**Calculated density and mean nearest-neighbour distance of crystals that contain antimony**

The density and mean nearest-neighbour distance of 12 crystals that contain antimony were calculated with rev-vdW-DF2 in Quantum ESPRESSO 7.5, and the results are collected in the following table. The mean atomic mass in the table is not a result of the calculations but follows directly from the formula.

| crystal | mean atomic mass (u) | density (g/cm³) | mean nearest-neighbour distance (Å) |
|---|---|---|---|
| BiSbTe3 (R3m) | 143 | 7.042 | 3.09 |
| GeSbTe3 (R-3) | 115 | 5.927 | 2.69 |
| BiSbSe3 (R3m) | 114 | 6.716 | 2.88 |
| ScGe2SbTe5 (P3m1) | 106 | 6.013 | 2.93 |
| Nb3Sb (Pm-3n) | 100 | 9.091 | 2.71 |
| Sb4SeS (P3m1) | 100 | 5.996 | 2.87 |
| GaSbTeSe2 (R3m) | 95 | 6.094 | 2.80 |
| BiSbS3 (R3m) | 85 | 5.618 | 2.76 |
| GeBiSb3S7 (P3m1) | 73 | 5.035 | 2.72 |
| AlB2Sb3 (Fmm2) | 69 | 4.516 | 2.22 |
| Sb2I2F11 (C2) | 47 | 4.308 | 2.02 |
| Al3B3Sb2N4 (P3m1) | 34 | 3.707 | 1.94 |

The mean nearest-neighbour distance and the mean atomic mass tend to rise together: where the mean nearest-neighbour distance is larger, the mean atomic mass is usually higher too. A case that runs against it is GaSbTeSe2, whose mean nearest-neighbour distance of 2.80 Å exceeds the 2.69 Å of GeSbTe3, while its mean atomic mass of 95 u is lower than the value for GeSbTe3, 115 u. The mean nearest-neighbour distance increases steadily through the series BiSbS3 2.76 Å, BiSbSe3 2.88 Å, BiSbTe3 3.09 Å, in which one element descends its group of the periodic table.